## Band gap and volume per atom: calculated values for crystals of space group R-3m

Below are the band gap and volume per atom of 12 crystals of space group R-3m. Each value was computed with optB88-vdW in SIESTA.

| crystal | band gap (eV) | volume per atom (Å³) |
|---|---|---|
| RbYS2 | 2.2 | 27.24 |
| Sn2SeS | 0.0 | 27.22 |
| In2S3 | 0.3 | 23.30 |
| LiBiS2 | 1.4 | 21.99 |
| Zr2Hf2AsC3 | 0.0 | 14.58 |
| ZnSnN2 | 0.3 | 11.77 |
| RbLuS2 | 2.2 | 26.22 |
| CaSi2 | 0.0 | 22.65 |
| ScInN2 | 1.8 | 12.36 |
| ZnSiN2 | 2.2 | 8.91 |
| GeSb2S4 | 0.0 | 23.39 |
| ZnGeN2 | 0.5 | 10.00 |

The table shows no clear relation between band gap and volume per atom. The volume per atom ranges from 8.91 Å³ for ZnSiN2 to 27.24 Å³ for RbYS2.